The table below lists the change in volume per atom, substitution energy and distance to the site's neighbours of 6 point defects in crystals that contain titanium, all calculated with MACE-MPA-0 in MACE 0.3.16.

| crystal | crystal structure | defect | change in volume (%) | substitution energy (eV) | mean distance to neighbours (Å) |
|---|---|---|---|---|---|
| TiAl3 | Cu3Au type | Zr-doped, cell of 32 atoms | 1.398 | −0.23 | 2.857 |
| Ti2Zn3Ge3 | C2/m | Li-doped, cell of 24 atoms | −0.096 | −0.04 | 2.814 |
| TiSi2 | Fddd | Nb-doped, cell of 36 atoms | 0.656 | 0.03 | 2.694 |
| Ti3PtSi4 | Pm | Sc-doped, cell of 32 atoms | 1.381 | 0.07 | 2.684 |
| ZrTi4N5 | I4/m | P-doped, cell of 30 atoms | 2.944 | 2.06 | 2.326 |
| TiSiC2 | P3m1 | Ta-doped, cell of 36 atoms | 0.660 | 0.20 | 2.047 |

The distance to the site's neighbours is largest for Zr-doped TiAl3 (2.857 Å) and smallest for Ta-doped TiSiC2 (2.047 Å). Broadly, where the distance to the site's neighbours is larger, the substitution energy is lower. P-doped ZrTi4N5 and Ta-doped TiSiC2 run against this pattern. P-doped ZrTi4N5 has the larger distance to the site's neighbours (2.326 Å vs. 2.047 Å), and still its substitution energy, 2.06 eV, is higher than the 0.20 eV found for Ta-doped TiSiC2. We treat the defects as neutral and take their energies with respect to exchanging atoms with the pure elements.